## Calculated surface energy relative to the bulk and H2 and ionisation energy of films that contain silicon

For 10 films that contain silicon, the table gives the surface energy relative to the bulk and H2 and ionisation energy as obtained from PBE calculations carried out with Quantum ESPRESSO 7.5.

```
crystal,crystal structure,film,surface energy against bulk and H2 (J/m²),ionisation energy (eV)
SiGeSn2(001),C2/m,"15.0 Å, H-capped",0.7,4.429
Si7Ge(010),Cmm2,"14.2 Å, H-capped",0.4,4.449
Si2GeSn3(010),Imm2,"6.5 Å, H-capped",0.3,4.342
SiGe2(100),I-4m2,"4.0 Å, H-capped",0.2,4.994
Si3Ge(010),Imm2,"12.9 Å, H-capped",0.2,4.487
SiGe(11-20),R-3m,"4.0 Å, H-capped",0.2,5.048
Si2Ge(001),C2/m,"19.2 Å, H-capped",0.2,4.476
Si5Ge(100),Imm2,"5.8 Å, H-capped",0.1,4.844
Si3Sn(11-20),R3m,"8.1 Å, H-capped",0.1,4.701
SiC(110),zinc blende,"9.3 Å, H-capped",-0.1,5.105
```

Crystals with a higher ionisation energy tend to have a lower surface energy relative to the bulk and H2, although the trend is not without exceptions. SiGe(11-20) and Si3Sn(11-20) show that the rule can fail. The ionisation energy is higher for SiGe(11-20) (5.048 eV) than for Si3Sn(11-20) (4.701 eV), whereas the surface energy relative to the bulk and H2 is higher for SiGe(11-20) (0.2 J/m²) than for Si3Sn(11-20) (0.1 J/m²).

Of the crystals listed, SiC(110) has the highest ionisation energy, 5.105 eV, and Si2GeSn3(010) the lowest, 4.342 eV. If we separate the 3 crystals that contain tin from the others, their mean ionisation energy is 4.491 eV against 4.772 eV.